Calculated mean nearest-neighbour distance and density of states near the Fermi level are given below for 8 films with (010) faces that contain silicon. All values were obtained with PBE using GPAW 26.7.0.

\begin{tabular}{lrrrr}
\hline
crystal & crystal structure & film & mean nearest-neighbour distance (Å) & DOS within 0.2 eV of the Fermi level (states/eV per atom) \\
\hline
WMoSi4(010) & Cmmm & 11.8 Å & 2.57 & 0.420 \\
ZrTiSi2(010) & Pmc2\_1 & 10.4 Å & 2.53 & 0.745 \\
HfTiSi2(010) & – & 10 Å, Hf at the surface & 2.52 & 0.699 \\
TiVSi4(010) & P2\_1/m & 3.6 Å & 2.44 & 0.559 \\
PdPtSi2(010) & Pmc2\_1 & 18.2 Å & 2.43 & 0.432 \\
NiSi(010) & Pmmn & 9.9 Å & 2.33 & 0.375 \\
TiVCo2Si2(010) & P2\_1/m & 3.6 Å & 2.30 & 0.914 \\
SiGeC(010) & C2/m & 5.1 Å & 1.77 & 0.424 \\
\hline
\end{tabular}

No clear trend links the mean nearest-neighbour distance to the density of states near the Fermi level among these crystals. Averaged over the 4 crystals that contain titanium, the density of states near the Fermi level is 0.729 states/eV per atom, compared with 0.413 states/eV per atom for the others. The density of states near the Fermi level is highest for TiVCo2Si2(010), at 0.914 states/eV per atom, and lowest for NiSi(010), at 0.375 states/eV per atom.